### Table of density of states near the Fermi level and degree of spin polarisation near the Fermi level for crystals that contain oxygen

For 7 crystals that contain oxygen, the density of states near the Fermi level and degree of spin polarisation near the Fermi level were calculated with revPBE using VASP. The results are given in the table below. Before the properties were calculated, each structure had been relaxed at the PBE level. The mean atomic mass was not calculated but followed directly from the formula of each crystal.

| crystal | structure | DOS within 0.2 eV of the Fermi level (states/eV per atom) | mean atomic mass (u) | degree of spin polarisation (%) |
|---|---|---|---|---|
| FeCuTeO | P3m1 | 0.736 | 66 | 61.1 |
| Ba2MnNiO6 | P4/mmm | 0.981 | 48 | 1.8 |
| BaHfFe2O6 | P4/mmm | 0.598 | 52 | 64.8 |
| Ba2MoPbO6 | P4/mmm | 0.358 | 67 | 60.0 |
| NbCrO4 | Cmmm | 0.150 | 35 | 94.8 |
| Ba2LaIrO6 | R-3 | 0.376 | 70 | 93.0 |
| FeCuSeO | P3m1 | 0.639 | 54 | 51.9 |

The density of states near the Fermi level tended to be lower where the degree of spin polarisation near the Fermi level was higher, with some exceptions. The trend was broken by BaHfFe2O6 and Ba2MoPbO6: although the degree of spin polarisation near the Fermi level was higher for BaHfFe2O6 (64.8 %) than for Ba2MoPbO6 (60.0 %), the density of states near the Fermi level of BaHfFe2O6 was higher, at 0.598 states/eV per atom against 0.358 states/eV per atom.

With 0.981 states/eV per atom, Ba2MnNiO6 showed the highest density of states near the Fermi level of all entries. At the other end, the density of states near the Fermi level of NbCrO4 was 0.150 states/eV per atom. For FeCuTeO and Ba2MoPbO6, the degree of spin polarisation near the Fermi level was almost equal, 61.1 % versus 60.0 %, while the density of states near the Fermi level was 0.736 states/eV per atom for FeCuTeO and 0.358 states/eV per atom for Ba2MoPbO6. Calculations of this kind do not show whether all of these crystals can be made, and some of them exist only on paper.